### Crystals that contain phosphorus: volumes per atom

This table holds calculated volumes per atom of 9 crystals that contain phosphorus. Method: PBE, program: VASP. Mean atomic mass is fixed by the formula, so it is not a result of these calculations.

| crystal | volume per atom (Å³) | mean atomic mass (u) |
|---|---|---|
| B4Sb3P (P-4m2) | 16.59 | 54.9 |
| Ga3InP2 (P4mm) | 22.65 | 64.3 |
| Sb2P3H (P-3m1) | 17.67 | 56.2 |
| Ta2AuP3 (P6/mmm) | 16.49 | 108.6 |
| BP2 (P-4m2) | 14.11 | 24.3 |
| Pb2P (antifluorite) | 30.13 | 148.5 |
| Mo3P5 (Pm-3m) | 15.17 | 55.3 |
| AlB2P3 (P6_3mc) | 14.51 | 23.6 |
| NaP2 (C2/m) | 20.75 | 28.3 |

Pb2P has the largest volume per atom in the table, 30.13 Å³, and BP2 the smallest, 14.11 Å³. Where the mean atomic mass is higher, the volume per atom is usually larger too. The trend fails for Ta2AuP3 against NaP2. Mean atomic mass: 108.6 u and 28.3 u. Volume per atom: 16.49 Å³ and 20.75 Å³. So Ta2AuP3 has the higher mean atomic mass, yet its volume per atom is smaller. Averaged over the 3 crystals that contain boron, the volume per atom is 15.07 Å³. The remaining crystals average 20.48 Å³. PBE tends to overestimate volumes slightly, so the densities here are likely slightly too low.